Density, effective hole mass and minimum direct gap across crystals of space group Imm2

For 13 crystals of space group Imm2, the table gives the density, effective hole mass and minimum direct gap as PBEsol calculations in VASP yield them.

| crystal | density (g/cm³) | hole mass (mₑ) | minimum direct gap (eV) |
|---|---|---|---|
| Al3Ga2Sb5 | 4.7 | 0.115 | 0.8 |
| GaB2Sb2As | 5.9 | 0.163 | 1.1 |
| Mg2HgTe2Se | 5.1 | 0.262 | 0.9 |
| Sc3AlN4 | 3.6 | 0.375 | 1.8 |
| Mg2Pb3SeS4 | 6.3 | 0.383 | 1.0 |
| Sc3AlInN5 | 5.3 | 0.456 | 1.0 |
| Al2InP2N | 3.7 | 0.504 | 0.8 |
| Sn2Pb4P2O13 | 8.5 | 0.859 | 1.4 |
| MgSc2SnO6 | 4.6 | 1.169 | 1.5 |
| Mg4Cd3O7 | 4.8 | 1.439 | 1.2 |
| AgAu3Bi4O8 | 9.8 | 1.642 | 1.4 |
| TaNbAl2O8 | 6.1 | 1.783 | 2.3 |
| MgAl2Ga2CdO8 | 5.2 | 2.707 | 2.8 |

Al3Ga2Sb5 has the smallest effective hole mass of the set and MgAl2Ga2CdO8 the largest, with 0.115 mₑ and 2.707 mₑ. A larger minimum direct gap usually goes with a larger effective hole mass, although the trend is not strict.

Compare GaB2Sb2As with Al2InP2N: the minimum direct gap of GaB2Sb2As, 1.1 eV, exceeds that of Al2InP2N, 0.8 eV, yet the effective hole mass of GaB2Sb2As, 0.163 mₑ, is smaller than the 0.504 mₑ of Al2InP2N. A further exception involves Sc3AlN4 and Mg4Cd3O7. The minimum direct gap of Sc3AlN4 is larger than that of Mg4Cd3O7 (1.8 eV versus 1.2 eV), but the effective hole mass of Sc3AlN4, at 0.375 mₑ, is smaller than the 1.439 mₑ of Mg4Cd3O7. Averaged over the 6 crystals that contain oxygen, the effective hole mass comes to 1.600 mₑ, compared with 0.323 mₑ for the rest.